Computed change in volume per atom and distance to the site's neighbours of point defects in crystals that contain carbon

The table below lists the change in volume per atom and distance to the site's neighbours of 9 point defects in crystals that contain carbon, all calculated with PET-OMat-S+D3(BJ) in UPET 0.3.1.

| crystal | crystal structure | defect | change in volume (%) | mean distance to neighbours (Å) |
|---|---|---|---|---|
| K2PtC2 | P-3m1 | 25% B | 3.96 | 1.402 |
| Si3C5 | P-43m | N-doped, cell of 32 atoms | -3.45 | 1.626 |
| ZnCN2 | I-42d | Ga-doped, cell of 48 atoms | -0.10 | 1.928 |
| Si5SnC6 | Cm | B-doped, cell of 24 atoms | 1.80 | 1.985 |
| LaCO | C2/m | Ti-doped, cell of 24 atoms | -7.01 | 2.037 |
| In2CS | P3m1 | 5.56% Ti, +1% biaxial strain in the (0001) plane | -0.36 | 2.085 |
| Si4SnC5 | I-4m2 | Sb-doped, cell of 50 atoms | -0.23 | 2.094 |
| Hf2Nb4C5 | C2 | V-doped, cell of 33 atoms | -1.01 | 2.155 |
| Ti2CO2 | I-4m2 | P-doped, cell of 25 atoms | 3.35 | 2.497 |

The distance to the site's neighbours ranges from 1.402 Å for K2PtC2 with 25% B up to 2.497 Å for P-doped Ti2CO2. Across these crystals, the change in volume per atom and the distance to the site's neighbours do not appear to be related in any obvious way.